## Table of electron affinity, ionisation energy and band gap for sheets that contain selenium

In GPAW, we ran LDA calculations on 12 sheets that contain selenium. The table holds the resulting electron affinity, ionisation energy and band gap. The structures used here come from an earlier relaxation with r2SCAN, not with the method of the present calculations.

| crystal | electron affinity (eV) | ionisation energy (eV) | band gap (eV) |
|---|---|---|---|
| ZrSeS | 5.440 | 6.16 | 0.718 |
| WMoSe4 | 4.076 | 5.52 | 1.448 |
| Ga3TeSe2 | 4.149 | 5.68 | 1.527 |
| Pt3Se4S2 | 4.673 | 5.96 | 1.282 |
| Mo2TeSe2S | 4.140 | 5.48 | 1.344 |
| GeSnSe4 | 5.847 | 6.04 | 0.192 |
| GaSe | 4.013 | 5.78 | 1.768 |
| WMoSe2S2 | 4.206 | 5.76 | 1.556 |
| ZrHfSn2Se8 | 5.531 | 6.08 | 0.550 |
| Pt3Te2Se2S2 | 4.634 | 5.34 | 0.706 |
| WMo2Se6 | 4.127 | 5.56 | 1.432 |
| MoTeSe | 4.183 | 5.30 | 1.114 |

The electron affinity ranges from 4.013 eV for GaSe to 5.847 eV for GeSnSe4. Crystals with a larger electron affinity tend to have a smaller band gap. Not every pair fits. Take WMoSe2S2 (electron affinity 4.206 eV, band gap 1.556 eV) and Mo2TeSe2S (electron affinity 4.140 eV, band gap 1.344 eV): WMoSe2S2 has the larger electron affinity, yet its band gap is larger. Among the crystals in the table, 5 contain molybdenum. Their mean electron affinity is 4.146 eV, compared with 4.898 eV for all others.